## Maximum zone-centre phonon frequency without LO shift and band gap for crystals of three elements

Listed below are 8 crystals of three elements. For each, the maximum zone-centre phonon frequency without LO shift and band gap were calculated with PBE, using CP2K 2026.2.

```
crystal                max. phonon at Γ, no LO shift (cm⁻¹)  band gap (eV)
TiSiO4 (P6_3mc)                                      1106.5          3.905
ScInS3 (P6_3/mmc)                                     396.8          0.901
Al3InSb4 (Amm2)                                       315.0          0.680
CrAgSe2 (R3m)                                         271.8          0.341
LiBiSe2 (P4mm)                                        189.9          0.150
LiAgO (half-Heusler)                                  249.7          0.000
NbNiSi (half-Heusler)                                 297.6          0.000
HfRu2Ge (P4/mmm)                                      226.6          0.000
```

Crystals with a higher maximum zone-centre phonon frequency without LO shift mostly have a larger band gap as well. This is a tendency, and exceptions occur. Against the trend, the band gap of LiAgO is smaller than that of LiBiSe2, at 0.000 eV against 0.150 eV. This holds although the maximum zone-centre phonon frequency without LO shift of LiAgO is higher, at 249.7 cm⁻¹ against 189.9 cm⁻¹.